This table covers 11 crystals of space group P2/m. It shows longitudinal speed of sound, density, Young's modulus and volume per atom. These were computed with MACE-MPA-0, using MACE 0.3.16.

| crystal | longitudinal speed of sound (km/s) | density (g/cm³) | Young's modulus (GPa) | volume per atom (Å³) |
|---|---|---|---|---|
| TiNbV2O8 | 7.483 | 4.6 | 167.93 | 11.11 |
| AlInCu2O4 | 6.085 | 5.6 | 139.21 | 12.27 |
| Y2GaInN4 | 5.737 | 6.7 | 147.40 | 13.05 |
| TiNb3 | 4.584 | 7.5 | 47.49 | 17.96 |
| ZrNb3 | 4.551 | 7.9 | 60.48 | 19.39 |
| CoNi3Sn4 | 4.437 | 8.4 | 113.11 | 17.51 |
| Al2CuPt | 4.939 | 9.1 | 144.51 | 14.28 |
| NaLiIr2O4 | 4.278 | 9.1 | 111.93 | 10.89 |
| HfNb3 | 4.159 | 9.9 | 58.95 | 19.20 |
| TiNb2Re | 5.344 | 10.4 | 171.54 | 16.79 |
| NiPtRu2 | 5.675 | 13.8 | 341.24 | 13.72 |

Crystals with a higher Young's modulus mostly have a higher longitudinal speed of sound as well. The tendency does not hold for NaLiIr2O4 and TiNb3. The Young's modulus is 111.93 GPa for NaLiIr2O4 and 47.49 GPa for TiNb3. The longitudinal speed of sound is 4.278 km/s for NaLiIr2O4 and 4.584 km/s for TiNb3, so lower for NaLiIr2O4. The same happens with TiNb2Re and AlInCu2O4. Here TiNb2Re has a higher Young's modulus of 171.54 GPa, while AlInCu2O4 has 139.21 GPa. Still, the longitudinal speed of sound of TiNb2Re is lower: 5.344 km/s, compared with 6.085 km/s for AlInCu2O4. Going down a group gives this series: TiNb3 4.584 km/s, ZrNb3 4.551 km/s, HfNb3 4.159 km/s. Each step decreases the longitudinal speed of sound.